This table holds mean nearest-neighbour distance, elastic constant C12 and elastic constant C44 of 12 crystals of four elements. Each value is a MACE-MPA-0 result from MACE.

| crystal | structure | mean nearest-neighbour distance (Å) | C12 (GPa) | C44 (GPa) |
|---|---|---|---|---|
| NiSiBi2O6 | R3 | 1.960 | 124 | 60.1 |
| ZnIn2GeO6 | P-6m2 | 1.985 | 141 | 56.5 |
| LaHf2TaO8 | I-4 | 2.022 | 102 | 7.3 |
| RbLiNb2O6 | R3 | 2.023 | 64 | 6.6 |
| HfTi4Al2N7 | R3m | 2.100 | 147 | 138.8 |
| Hf2NbCr2N5 | R3m | 2.157 | 183 | 136.6 |
| Ba2NbRuO6 | P4/mmm | 2.191 | 105 | 76.7 |
| Sr3Nb2SnO9 | P4/mmm | 2.211 | 69 | 57.8 |
| RbKCd2O3 | R-3m | 2.445 | 37 | 0.8 |
| CaZn5CdFe5 | P3m1 | 2.569 | 51 | 37.9 |
| InAgAsCl | R3m | 2.613 | 26 | 7.5 |
| MgZn2Cd2Te5 | R3m | 2.765 | 28 | 12.0 |

Mostly, the elastic constant C12 is higher in crystals whose elastic constant C44 is higher. The tendency does not always hold. For CaZn5CdFe5, the elastic constant C44 is higher than for LaHf2TaO8 (37.9 GPa against 7.3 GPa), and still its elastic constant C12 is lower (51 GPa against 102 GPa). HfTi4Al2N7 has the highest elastic constant C44 in the table, 138.8 GPa. RbKCd2O3 has the lowest, 0.8 GPa. Mean elastic constant C44: 94.2 GPa for the 3 crystals that contain hafnium, 35.1 GPa for the others.

Not all of these crystals need be possible to make, and such calculations do not settle it. Some exist only on paper.